Below are 7 crystals of space group P-4m2 that contain antimony. The columns give their lattice parameter a and density. These values come from MS2 calculations in GPAW. The mean atomic mass is a property of the formula. The calculations do not produce it.

```
crystal  a (Å)  density (g/cm³)  mean atomic mass (u)
Ga2SbAs   4.17             5.43                    84
InAlSb2   4.47             5.06                    96
GaBSb2    3.97             5.91                    81
Al2SbAs   4.19             4.00                    63
AlSbP2    3.94             3.57                    53
GaAlSb2   4.34             4.89                    85
GaInSb2   4.46             5.68                   107
```

InAlSb2 has the largest lattice parameter a in the table, at 4.47 Å. AlSbP2 has the smallest, at 3.94 Å. The mean atomic mass mostly grows with the lattice parameter a. A few crystals may break this pattern. Compare InAlSb2 with GaInSb2. The lattice parameter a is larger for InAlSb2, at 4.47 Å against 4.46 Å. The mean atomic mass of InAlSb2, 96 u, is nevertheless lower than that of GaInSb2, 107 u.